Maximum shift of a host atom and defect formation energy for a set of point defects in crystals that contain antimony

All values in the table are calculated. They cover the maximum shift of a host atom and defect formation energy of 11 point defects in crystals that contain antimony and come from PET-OMAD-S runs in UPET 0.3.1.

```json
[
  {"crystal": "Sb4Te5Se", "crystal structure": "–", "defect": "Sb-on-Te antisite (site 1 of 3), sheet, cell of 20 atoms", "max. shift of a host atom (Å)": 0.194, "defect formation energy (eV)": 0.574},
  {"crystal": "Ga3Sb2As", "crystal structure": "I-4m2", "defect": "Sb-on-Ga antisite (next to 4 Sb), cell of 30 atoms", "max. shift of a host atom (Å)": 0.197, "defect formation energy (eV)": 1.385},
  {"crystal": "BaSrPt2Sb6", "crystal structure": "Amm2", "defect": "Pt vacancy (site 2 of 2), cell of 29 atoms", "max. shift of a host atom (Å)": 0.238, "defect formation energy (eV)": 0.894},
  {"crystal": "In2SbP", "crystal structure": "P3m1", "defect": "In vacancy (next to 1 P and 3 Sb), cell of 35 atoms", "max. shift of a host atom (Å)": 0.646, "defect formation energy (eV)": 1.706},
  {"crystal": "RuSb2", "crystal structure": "Pnnm", "defect": "Ru interstitial, cell of 25 atoms", "max. shift of a host atom (Å)": 0.416, "defect formation energy (eV)": 2.666},
  {"crystal": "In6SbAs2P3", "crystal structure": "P-4m2", "defect": "Sb-on-As antisite, cell of 24 atoms", "max. shift of a host atom (Å)": 0.123, "defect formation energy (eV)": 0.453},
  {"crystal": "HgPd2Sb", "crystal structure": "Heusler", "defect": "Pd-on-Hg antisite, cell of 32 atoms", "max. shift of a host atom (Å)": 0.113, "defect formation energy (eV)": -0.337},
  {"crystal": "NaZnSb", "crystal structure": "P4/nmm", "defect": "Na vacancy, −1.5% biaxial strain in the (001) plane, cell of 23 atoms", "max. shift of a host atom (Å)": 0.117, "defect formation energy (eV)": 1.152},
  {"crystal": "Al3In3Sb5As", "crystal structure": "Pm", "defect": "Al vacancy (next to 4 Sb), cell of 23 atoms", "max. shift of a host atom (Å)": 0.818, "defect formation energy (eV)": 2.087},
  {"crystal": "AuSn2Sb2", "crystal structure": "P-1", "defect": "Au interstitial, cell of 31 atoms", "max. shift of a host atom (Å)": 0.589, "defect formation energy (eV)": 0.537},
  {"crystal": "GaIn4Sb5", "crystal structure": "R3m", "defect": "Sb interstitial, cell of 31 atoms", "max. shift of a host atom (Å)": 1.563, "defect formation energy (eV)": 1.699}
]
```

The Ru interstitial in RuSb2 has the highest defect formation energy in the table (2.666 eV), and the Pd-on-Hg antisite in HgPd2Sb the lowest defect formation energy (-0.337 eV). Crystals with a higher defect formation energy tend to have a larger maximum shift of a host atom as well. The tendency does not hold for the Sb-on-Ga antisite in Ga3Sb2As against the Au interstitial in AuSn2Sb2: the defect formation energy is higher for the Sb-on-Ga antisite in Ga3Sb2As (1.385 eV against 0.537 eV), whereas its maximum shift of a host atom is smaller (0.197 Å against 0.589 Å). The Ru interstitial in RuSb2 and the Sb interstitial in GaIn4Sb5 are a further exception: the Ru interstitial in RuSb2 has the higher defect formation energy (2.666 eV against 1.699 eV), yet its maximum shift of a host atom is smaller (0.416 Å against 1.563 Å).

Defect energies refer to neutral defects, with atoms exchanged with the pure elements.